**Density and volume per atom across crystals of space group F-43m**

This page collects 9 crystals of space group F-43m together with their density and volume per atom, which we calculated with PBE using VASP. The mean atomic mass is included for reference and is fixed by the formula, not by any calculation.

| crystal | mean atomic mass (u) | density (g/cm³) | volume per atom (Å³) |
|---|---|---|---|
| Hg2H | 134 | 6.90 | 32.26 |
| SiSn4 | 101 | 5.10 | 32.73 |
| TiSiTe4 | 98 | 5.77 | 28.14 |
| Sb3P5 | 65 | 2.96 | 36.49 |
| Ge4P | 64 | 4.68 | 22.81 |
| PbS5 | 61 | 2.72 | 37.34 |
| Ga2N | 51 | 5.33 | 15.94 |
| Al5Rh | 40 | 4.11 | 16.01 |
| Al5Cl | 28 | 2.41 | 19.53 |

The density and the mean atomic mass broadly move together here, with a higher density typically paired with a higher mean atomic mass. One exception to this is Ga2N, which has a higher density than Sb3P5 (5.33 g/cm³ against 2.96 g/cm³), yet its mean atomic mass of 51 u is lower than the 65 u of Sb3P5. The atoms of Sb3P5 weigh more on average than those of Ga2N, yet Sb3P5 is less dense. This is because each atom occupies 36.49 Å³, against 15.94 Å³ in Ga2N, and density is mean atomic mass over volume per atom. Hg2H shows the highest density in this set, 6.90 g/cm³, and Al5Cl the lowest, 2.41 g/cm³.